## Table of defect formation energy, outward shift of the neighbours and maximum shift of a host atom for point defects in crystals that contain oxygen

This table holds calculated defect formation energy, outward shift of the neighbours and maximum shift of a host atom for 9 point defects in crystals that contain oxygen. The method is SevenNet-0, and the program is SevenNet.

| crystal | crystal structure | defect | defect formation energy (eV) | mean outward shift of neighbours (Å) | max. shift of a host atom (Å) |
|---|---|---|---|---|---|
| BaTiO3 | Amm2 | O vacancy (next to 1 Ti), cell of 29 atoms | 4.893 | 0.35 | 0.36 |
| ZrTiO4 | Pmc2_1 | O vacancy (next to 1 Ti and 2 Zr), cell of 23 atoms | 5.830 | 0.04 | 0.50 |
| Mg2ZnO3 | P2/m | Zn-on-Mg antisite (site 3 of 3), cell of 48 atoms | 2.760 | 0.03 | 0.03 |
| MgZn2Cd3O6 | P3m1 | Cd-on-Zn antisite (site 1 of 2), cell of 36 atoms | 0.677 | 0.18 | 0.20 |
| LaYAl2O6 | R32 | La vacancy, cell of 39 atoms | 11.855 | 0.12 | 0.12 |
| Si2GeSnO8 | Pm | O vacancy (site 7 of 8), cell of 47 atoms | 3.536 | 0.00 | 0.23 |
| Ba2TiPbO6 | P4mm | Ba vacancy, cell of 29 atoms | 7.878 | 0.12 | 0.19 |
| HfTiSi2O8 | P3 | Si vacancy (site 2 of 2), cell of 35 atoms | 13.768 | −0.52 | 2.63 |
| ZrHfSn2O8 | Pm | Zr-on-Sn antisite (site 1 of 2), cell of 24 atoms | −5.379 | 0.01 | 0.09 |

The outward shift of the neighbours ranges from −0.52 Å for the Si vacancy in HfTiSi2O8 up to 0.35 Å for the O vacancy in BaTiO3. Sorting by outward shift of the neighbours does not bring the maximum shift of a host atom into any clear order.